### Crystals that contain phosphorus: density, formation energy and mean nearest-neighbour distance

Here are 9 crystals that contain phosphorus with their density, formation energy and mean nearest-neighbour distance. These values come from PET-OMat-S+D3(BJ) calculations run in UPET. Unlike the other columns, the mean atomic mass is simply worked out from the formula.

```
crystal    structure  density (g/cm³)  formation energy (eV/atom)  mean atomic mass (u)  mean nearest-neighbour distance (Å)
CdP4          P2_1/c            3.939                      −0.060                  47.3                                 2.27
Al5P4N          Imm2            2.546                      −0.648                  27.3                                 2.18
Pd3P2S8        P-3m1            3.763                      −0.363                  49.1                                 2.11
Al4SbP3         Amm2            3.013                      −0.387                  40.3                                 2.40
Na3PS4       P-42_1c            2.344                      −1.027                  28.5                                 2.34
AlGa4InP6         R3            3.991                      −0.382                  50.5                                 2.37
Na6AsPS8         P-4            2.524                      −0.959                  31.3                                 2.39
In4AsP3        P-43m            4.949                      −0.177                  78.4                                 2.57
Ga3AsP2         Imm2            4.552                      −0.363                  57.7                                 2.37
```

There is a general tendency for the density to be higher when the formation energy is higher, but it is a tendency, not a strict rule. Compare CdP4 with Ga3AsP2. Although CdP4 has the higher formation energy, −0.060 eV/atom against −0.363 eV/atom, its density of 3.939 g/cm³ is lower than that of Ga3AsP2, 4.552 g/cm³. If you take the 3 entries that contain sulfur, their formation energy averages −0.783 eV/atom. For the others the average is −0.336 eV/atom.